Here we collect 7 sheets that contain selenium and their layer spacing, interlayer binding energy and minimum direct gap. Every value was calculated with PBE+D3(BJ), using the unnamed code.

| crystal | form | layer spacing (Å) | binding energy of the two layers (J/m²) | minimum direct gap (eV) |
|---|---|---|---|---|
| InSe | parallel, Se over In | 8.33 | 0.30 | 1.104 |
| GaInSe2 | turned 180°, Se over Se | 8.85 | 0.20 | 1.280 |
| GaSe | turned 180°, Se over Se | 8.59 | 0.20 | 1.732 |
| WSeS | turned 180°, S over a hollow | 6.32 | 0.50 | 1.167 |
| HfSe2 | parallel, Se over Se | 6.70 | 0.28 | 1.431 |
| ZnSnSe2 | parallel, Se over a hollow | 7.87 | 0.32 | 0.812 |
| BiSbSe3 | turned 180°, Se over Bi | 9.60 | 0.38 | 0.482 |

In terms of minimum direct gap, BiSbSe3 sits at the low end with 0.482 eV and GaSe at the high end with 1.732 eV. On the whole, the interlayer binding energy and the minimum direct gap move in opposite directions: a higher interlayer binding energy tends to come with a smaller minimum direct gap. The trend breaks for WSeS and ZnSnSe2. WSeS has an interlayer binding energy of 0.50 J/m² and ZnSnSe2 one of 0.32 J/m², yet the minimum direct gap is 1.167 eV for WSeS and 0.812 eV for ZnSnSe2, so larger for WSeS.